**Distance to the site's neighbours and change in volume per atom of point defects in crystals that contain nickel**

The table listed the distance to the site's neighbours and change in volume per atom of 9 point defects in crystals that contain nickel, calculated with EAM in LAMMPS 22 Jul 2025.

```
crystal   crystal structure                                            defect  mean distance to neighbours (Å)  change in volume (%)
ZrNi2           cubic Laves                                            25% Ti                           2.8491                 -1.49
CoNiPt2                Pmmm                                            25% Al                           2.6775                  2.46
Fe3CoNi2               P3m1                                          16.7% Pt                           2.6402                 -0.54
Ni2Pt                 P-3m1  12.5% Ag, −3% biaxial strain in the (0001) plane                           2.6073                  3.51
FeNi5Pt2             P4/mmm                                            10% Pd                           2.5964                  2.83
Ni5Pt2                 R-3m                                            20% Fe                           2.5697                  0.40
CoNiCu2                  Cm                        Al-doped, cell of 24 atoms                           2.5695                  1.50
Fe2CoNi                Pmm2                        Pt-doped, cell of 24 atoms                           2.5485                  0.43
Ni7Au                 Fm-3m                        Co-doped, cell of 32 atoms                           2.4910                 -1.55
```

The change in volume per atom ranged from -1.55 % for Co-doped Ni7Au to 3.51 % for Ni2Pt with 12.5% Ag. No clear relation between the distance to the site's neighbours and the change in volume per atom appeared in this table. Taken separately, the 4 crystals that contain platinum averaged 2.30 % in change in volume per atom, while the others averaged -0.33 %.